# Calculated band gap and surface energy for films that contain antimony

Below you'll find 11 films that contain antimony with their band gap and surface energy. These are calculated values. The method was PBE, run in Quantum ESPRESSO.

| crystal | crystal structure | film | band gap (eV) | surface energy (J/m²) |
|---|---|---|---|---|
| CdNiSb4(001) | P2_1/c | 9.9 Å | 0.000 | 0.270 |
| Ga2BiSb(11-20) | R3m | 8.9 Å | 0.282 | 0.359 |
| Ba3Cd2Sb4(010) | C2/m | 9.9 Å | 0.000 | 0.527 |
| Ga3SbAsP(100) | Imm2 | 6.2 Å | 0.000 | 0.565 |
| Ni3Sn2Sb2(001) | C2/m | 10.4 Å | 0.000 | 0.661 |
| Ni2SbTe2(11-20) | P6_3/mmc | 7.8 Å | 0.000 | 0.700 |
| PbSbAsO6(11-20) | P312 | 7.8 Å | 2.451 | 0.738 |
| LaSb2(110) | Cmce | 9.0 Å | 0.000 | 0.797 |
| Ru2SbP(010) | Pmn2_1 | 6.5 Å | 0.000 | 1.345 |
| Sr2InSbN4(100) | C2/m | 11.6 Å | 0.000 | 1.564 |
| Ti4InSbC2(11-20) | P-6m2 | 8.0 Å | 0.000 | 1.826 |

There is no clear link between surface energy and band gap among these crystals. The surface energy ranges from 0.270 J/m² for CdNiSb4(001) to 1.826 J/m² for Ti4InSbC2(11-20).